# Calculated longitudinal speed of sound, Poisson's ratio, band gap and formation energy for crystals of space group Pn-3m

We calculated the longitudinal speed of sound, Poisson's ratio, band gap and formation energy of 7 crystals of space group Pn-3m with PBEsol. The runs were done in VASP. The table below collects the results.

| crystal | longitudinal speed of sound (km/s) | Poisson's ratio | band gap (eV) | formation energy (eV/atom) |
|---|---|---|---|---|
| Al3GaAu2 | 4.4 | 0.345 | 0.00 | -0.4041 |
| Cd3Sb2 | 2.8 | 0.449 | 0.00 | 0.1504 |
| KNa3O2 | 5.0 | 0.349 | 1.51 | -1.1290 |
| NaLi3Te2 | 3.6 | 0.270 | 2.52 | -0.9482 |
| Ca3MgGe2 | 4.8 | 0.289 | 0.00 | -0.4971 |
| NaLi3S2 | 6.2 | 0.271 | 3.35 | -1.2151 |
| Na3LiTe2 | 3.4 | 0.290 | 2.18 | -0.8941 |

The Poisson's ratio spans from 0.270 for NaLi3Te2 to 0.449 for Cd3Sb2. A higher Poisson's ratio usually goes with a smaller band gap in this set.

KNa3O2 and Ca3MgGe2 run against this trend. KNa3O2 has the higher Poisson's ratio (0.349 against 0.289). Yet its band gap is larger (1.51 eV against 0.00 eV). The Poisson's ratio barely separates Ca3MgGe2 (0.289) from Na3LiTe2 (0.290). The band gap does, with 0.00 eV against 2.18 eV. Calculations with PBEsol typically underestimate band gaps relative to measurement.